**Computed maximum gap near the Fermi level and defect formation energy for fluorine interstitials**

Below are maximum gap near the Fermi level and defect formation energy for 10 fluorine interstitials. All numbers come from our own r2SCAN calculations in the unnamed plane-wave code.

| crystal | crystal structure | defect | max. gap near the Fermi level (eV) | defect formation energy (eV) |
|---|---|---|---|---|
| ScN | rock salt | F interstitial, cell of 33 atoms | 0.41 | 1.06 |
| InHO2 | Pmn2_1 | F interstitial, cell of 33 atoms | 1.67 | 1.05 |
| Sc4InN5 | R-3m | F interstitial, cell of 31 atoms | 1.16 | 0.88 |
| YSc4InN6 | C2 | F interstitial, cell of 37 atoms | 1.41 | 0.70 |
| TiCoSb | half-Heusler | F interstitial, cell of 25 atoms | 0.51 | 0.62 |
| InGaZnO4 | R3m | F interstitial, cell of 29 atoms | 2.02 | 0.35 |
| SiGeO4 | C2 | F interstitial, cell of 37 atoms | 3.86 | 0.09 |
| Si4Ge5Sn | I-4m2 | F interstitial, cell of 31 atoms | 0.24 | -1.76 |
| Ge4Te3S | Cm | F interstitial, cell of 33 atoms | 0.43 | -2.41 |
| Ca3SnSe4 | Pmmm | F interstitial, cell of 33 atoms | 1.25 | -3.15 |

Comparing the defect formation energy with the maximum gap near the Fermi level across the table reveals no clear pattern. The 4 crystals that contain indium have a mean defect formation energy of 0.74 eV. The others average -0.93 eV.

Defect energies refer to neutral defects, with atoms exchanged with the pure elements.